We calculated the density, maximum zone-centre phonon frequency without LO shift, bulk modulus and Young's modulus of 12 crystals of space group Immm that contain tungsten with PET-OMat-S, using UPET 0.3.1. The table shows the results.

| crystal | density (g/cm³) | max. phonon at Γ, no LO shift (cm⁻¹) | bulk modulus (GPa) | Young's modulus (GPa) |
|---|---|---|---|---|
| WB4 | 8.8 | 812.22 | 267 | 475.31 |
| Fe2WB4 | 9.7 | 811.76 | 294 | 424.05 |
| TiIr2WO8 | 9.2 | 753.71 | 239 | 246.92 |
| Ta4WC5 | 14.5 | 638.18 | 334 | 441.04 |
| VW2Si6 | 8.1 | 443.18 | 199 | 361.49 |
| CoW3Si8 | 8.6 | 428.52 | 200 | 289.64 |
| NbW3Si8 | 8.6 | 415.39 | 204 | 366.10 |
| TaW3Si8 | 9.5 | 411.11 | 205 | 364.82 |
| NbWSi2 | 9.0 | 387.19 | 184 | 180.66 |
| Ga4W | 8.8 | 299.11 | 108 | 106.48 |
| Ni2W3 | 15.7 | 216.87 | 241 | 201.11 |
| AgW3 | 16.6 | 212.97 | 231 | 201.15 |

The maximum zone-centre phonon frequency without LO shift and the Young's modulus tend to rise together: a higher maximum zone-centre phonon frequency without LO shift usually goes with a higher Young's modulus. The tendency does not hold for TiIr2WO8 and NbW3Si8. Although the maximum zone-centre phonon frequency without LO shift of TiIr2WO8 is higher (753.71 cm⁻¹ against 415.39 cm⁻¹), its Young's modulus is lower (246.92 GPa against 366.10 GPa). The tendency also fails for CoW3Si8 and TaW3Si8. Although CoW3Si8 has the higher maximum zone-centre phonon frequency without LO shift, 428.52 cm⁻¹ against 411.11 cm⁻¹ for TaW3Si8, its Young's modulus of 289.64 GPa is lower than that of TaW3Si8, which is 364.82 GPa.